Calculated maximum zone-centre phonon frequency without LO shift and bulk modulus for crystals of three elements

Below are the maximum zone-centre phonon frequency without LO shift and bulk modulus of 15 crystals of three elements. The calculations used PET-OMat-S as implemented in UPET 0.3.1.

```json
[
  {"crystal": "TaIrGe", "structure": "half-Heusler", "max. phonon at Γ, no LO shift (cm⁻¹)": 192, "bulk modulus (GPa)": 203},
  {"crystal": "Cu2AuBi3", "structure": "P-3m1", "max. phonon at Γ, no LO shift (cm⁻¹)": 195, "bulk modulus (GPa)": 67},
  {"crystal": "NiPtW2", "structure": "Pmm2", "max. phonon at Γ, no LO shift (cm⁻¹)": 200, "bulk modulus (GPa)": 266},
  {"crystal": "Mn6NiPt5", "structure": "Pmmm", "max. phonon at Γ, no LO shift (cm⁻¹)": 257, "bulk modulus (GPa)": 138},
  {"crystal": "MnFe2Ni", "structure": "Pmmm", "max. phonon at Γ, no LO shift (cm⁻¹)": 268, "bulk modulus (GPa)": 128},
  {"crystal": "MnCoNi6", "structure": "P4/mmm", "max. phonon at Γ, no LO shift (cm⁻¹)": 279, "bulk modulus (GPa)": 181},
  {"crystal": "Fe3CoNi", "structure": "Fmm2", "max. phonon at Γ, no LO shift (cm⁻¹)": 289, "bulk modulus (GPa)": 170},
  {"crystal": "TiCoSn", "structure": "P6_3/mmc", "max. phonon at Γ, no LO shift (cm⁻¹)": 293, "bulk modulus (GPa)": 130},
  {"crystal": "Al5Sb3As2", "structure": "R3m", "max. phonon at Γ, no LO shift (cm⁻¹)": 356, "bulk modulus (GPa)": 55},
  {"crystal": "BeFeCo2", "structure": "P4/mmm", "max. phonon at Γ, no LO shift (cm⁻¹)": 420, "bulk modulus (GPa)": 169},
  {"crystal": "Si5GeSn2", "structure": "Cmm2", "max. phonon at Γ, no LO shift (cm⁻¹)": 441, "bulk modulus (GPa)": 66},
  {"crystal": "FeNiF4", "structure": "Cmmm", "max. phonon at Γ, no LO shift (cm⁻¹)": 491, "bulk modulus (GPa)": 100},
  {"crystal": "ScInN2", "structure": "Cmmm", "max. phonon at Γ, no LO shift (cm⁻¹)": 557, "bulk modulus (GPa)": 179},
  {"crystal": "ZrTaC2", "structure": "R-3m", "max. phonon at Γ, no LO shift (cm⁻¹)": 675, "bulk modulus (GPa)": 263},
  {"crystal": "MoSiN2", "structure": "P3m1", "max. phonon at Γ, no LO shift (cm⁻¹)": 948, "bulk modulus (GPa)": 238}
]
```

In this table the maximum zone-centre phonon frequency without LO shift and the bulk modulus show no clear relation. NiPtW2 has the highest bulk modulus in the table, 266 GPa, and Al5Sb3As2 has the lowest bulk modulus, 55 GPa. With a maximum zone-centre phonon frequency without LO shift of 192 cm⁻¹ for TaIrGe and 195 cm⁻¹ for Cu2AuBi3, the two are close, yet their bulk moduli differ: 203 GPa against 67 GPa.